Calculations with PET-OMAD-S in UPET 0.3.1 gave the Debye temperature, Poisson's ratio and lattice parameter c of the 6 crystals of space group Cmm2 that contain molybdenum shown below. The mean atomic mass is not a computed result. It follows from the chemical formula.

| crystal | mean atomic mass (u) | elastic Debye temperature (K) | Poisson's ratio | c (Å) |
|---|---|---|---|---|
| V2WMoSi8 | 51 | 671.84 | 0.19 | 8.94 |
| Nb2WMoSi8 | 58 | 600.90 | 0.21 | 9.14 |
| Hf2WMoSi8 | 72 | 464.34 | 0.25 | 9.33 |
| TaWMo2 | 139 | 326.96 | 0.34 | 8.94 |
| TaW2Mo | 161 | 313.14 | 0.34 | 8.98 |
| TaNbMo2 | 116 | 302.39 | 0.36 | 9.05 |

Where the Poisson's ratio is higher, the Debye temperature is mostly lower. At the two ends of the range in Debye temperature stand V2WMoSi8, with 671.84 K, and TaNbMo2, with 302.39 K.

Not all of these crystals need be attainable in practice. Calculations of this type cannot decide that, and some exist only on paper.